## Table of mean nearest-neighbour distance, formation energy and maximum zone-centre phonon frequency without LO shift for crystals of three elements

Listed below are 7 crystals of three elements together with their mean nearest-neighbour distance, formation energy and maximum zone-centre phonon frequency without LO shift, as obtained from calculations with MACE-MPA-0 in MACE 0.3.16.

| crystal | mean nearest-neighbour distance (Å) | formation energy (eV/atom) | max. phonon at Γ, no LO shift (cm⁻¹) |
|---|---|---|---|
| NaBiO2 (P2_1/m) | 2.195 | -1.411 | 511.9 |
| Ti3W2Si3 (P6_3/mcm) | 2.537 | -0.589 | 419.8 |
| Al4Pt3Rh (R3) | 2.571 | -1.053 | 320.0 |
| NbW3Si8 (C2/m) | 2.621 | -0.393 | 398.2 |
| AlCu2Ag (F-43m) | 2.638 | -0.055 | 246.5 |
| Na3InSe2 (Pmmm) | 2.829 | -0.643 | 260.4 |
| CoAu2Sn (Heusler) | 2.842 | 0.209 | 122.0 |

In general, the maximum zone-centre phonon frequency without LO shift is lower where the mean nearest-neighbour distance is larger. The trend does not hold for all pairs. The mean nearest-neighbour distance of NbW3Si8 is larger than that of Al4Pt3Rh (2.621 Å against 2.571 Å), but its maximum zone-centre phonon frequency without LO shift is higher (398.2 cm⁻¹ against 320.0 cm⁻¹). The mean nearest-neighbour distance ranges from 2.195 Å for NaBiO2 to 2.842 Å for CoAu2Sn.